# Crystals of space group P3m1: mean nearest-neighbour distance and density of states near the Fermi level

For 6 crystals of space group P3m1, the mean nearest-neighbour distance and density of states near the Fermi level were calculated with r2SCAN+D3(BJ) in GPAW 26.7.0 and are given in the table. Unlike the other columns, the mean atomic mass needs no calculation beyond the formula.

```
crystal     mean atomic mass (u)  mean nearest-neighbour distance (Å)  DOS within 0.2 eV of the Fermi level (states/eV per atom)
Al2In2SbN3                    56                                 2.07                                                       0.12
TiSeS                         53                                 2.46                                                       0.17
NbMoSeS3                      61                                 2.46                                                       0.44
TaWSe3S                      106                                 2.52                                                       0.44
NbMoTeSe3                     92                                 2.59                                                       0.52
TaMoTe2S2                     99                                 2.55                                                       0.53
```

The largest mean nearest-neighbour distance in the table belongs to NbMoTeSe3 (2.59 Å), the smallest to Al2In2SbN3 (2.07 Å). The tendency is clear but not strict: a larger mean nearest-neighbour distance usually means a higher density of states near the Fermi level. NbMoTeSe3 and TaMoTe2S2 do not fit. The mean nearest-neighbour distance is larger for NbMoTeSe3 (2.59 Å against 2.55 Å), while the density of states near the Fermi level of NbMoTeSe3 is lower (0.52 states/eV per atom against 0.53 states/eV per atom).